# Point defects in crystals that contain oxygen: distance to the site's neighbours, change in volume per atom and maximum gap near the Fermi level

We calculated the distance to the site's neighbours, change in volume per atom and maximum gap near the Fermi level of 12 point defects in crystals that contain oxygen. The method was PBE, and the program was VASP.

```
crystal     crystal structure                                             defect  mean distance to neighbours (Å)  change in volume (%)  max. gap near the Fermi level (eV)
SrTi2PbO6                P4mm                                           12.5% Bi                             2.17                10.252                                 1.0
Ca4ZnO5                  I4/m                                             25% Ga                             2.42                -0.239                                 1.1
MgZnO2                   P3m1  16.7% N, +0.8% biaxial strain in the (0001) plane                             2.03                 0.292                                 1.2
TiO2                 P4_2/mnm                         Ge-doped, cell of 24 atoms                             1.93                -0.953                                 1.7
TaNbO5                   Pmm2                         Zr-doped, cell of 28 atoms                             2.18                 2.037                                 1.8
Ta2O5                    Cmmm                                              10% F                             2.25                 1.552                                 2.1
ScNbPb2O6                Amm2                                            8.33% N                             2.21                 0.663                                 2.1
CsAlO2                  Fd-3m                         Hg-doped, cell of 32 atoms                             2.19                 4.418                                 2.8
Zr3HfO8                 P-42m                         Nb-doped, cell of 24 atoms                             2.02                -0.976                                 3.1
NaLiTaNbO6                 R3                          K-doped, cell of 40 atoms                             2.63                 2.381                                 3.1
Y2O3                     R-3c                         Ti-doped, cell of 30 atoms                             2.13                -2.584                                 3.5
Al2O3                    R-3c                         In-doped, cell of 40 atoms                             2.13                 3.089                                 5.0
```

Of all crystals listed, In-doped Al2O3 has the largest maximum gap near the Fermi level (5.0 eV). SrTi2PbO6 with 12.5% Bi has the smallest maximum gap near the Fermi level (1.0 eV). Knowing the change in volume per atom of a crystal in this table does not help predict its maximum gap near the Fermi level.